**Table of formation energy and effective electron mass for crystals that contain oxygen**

The table lists the formation energy and effective electron mass of 10 crystals that contain oxygen, calculated with PBE in CP2K 2026.2. Note on the mass column: these values follow from the formulas and are not calculated results. These results do not tell us whether each crystal can actually be made. Some of them are known only from calculations.

```json
[
  {"crystal": "ZrGe2O6", "structure": "Immm", "mean atomic mass (u)": 37, "formation energy (eV/atom)": -1.64, "electron mass (mₑ)": 0.2},
  {"crystal": "HfCd2O4", "structure": "Pbam", "mean atomic mass (u)": 67, "formation energy (eV/atom)": -2.10, "electron mass (mₑ)": 0.2},
  {"crystal": "ScGaIn2O6", "structure": "R-3", "mean atomic mass (u)": 44, "formation energy (eV/atom)": -2.05, "electron mass (mₑ)": 0.2},
  {"crystal": "TaTlPb2O6", "structure": "Fm-3m", "mean atomic mass (u)": 90, "formation energy (eV/atom)": -1.55, "electron mass (mₑ)": 0.3},
  {"crystal": "Lu2YBi3O9", "structure": "P31m", "mean atomic mass (u)": 81, "formation energy (eV/atom)": -2.16, "electron mass (mₑ)": 0.4},
  {"crystal": "Na4SeO5", "structure": "P-1", "mean atomic mass (u)": 25, "formation energy (eV/atom)": -1.29, "electron mass (mₑ)": 0.5},
  {"crystal": "ZrSnO4", "structure": "Pc", "mean atomic mass (u)": 46, "formation energy (eV/atom)": -2.38, "electron mass (mₑ)": 0.5},
  {"crystal": "ZrHfGe2O8", "structure": "C222", "mean atomic mass (u)": 45, "formation energy (eV/atom)": -2.41, "electron mass (mₑ)": 0.6},
  {"crystal": "TiGeO4", "structure": "Pnc2", "mean atomic mass (u)": 31, "formation energy (eV/atom)": -2.26, "electron mass (mₑ)": 1.3},
  {"crystal": "TiSiO4", "structure": "P6_3mc", "mean atomic mass (u)": 23, "formation energy (eV/atom)": -2.82, "electron mass (mₑ)": 2.8}
]
```

Crystals with a higher formation energy tend to have a smaller effective electron mass, though not without exception. Not every pair follows the tendency. Na4SeO5 has the higher formation energy (−1.29 eV/atom, compared with −2.10 eV/atom for HfCd2O4), yet its effective electron mass is larger (0.5 mₑ, compared with 0.2 mₑ). Likewise, the tendency does not hold for TaTlPb2O6 and ScGaIn2O6. TaTlPb2O6 has the higher formation energy of the two (−1.55 eV/atom, while ScGaIn2O6 has −2.05 eV/atom), and yet its effective electron mass (0.3 mₑ) is larger than that of ScGaIn2O6 (0.2 mₑ).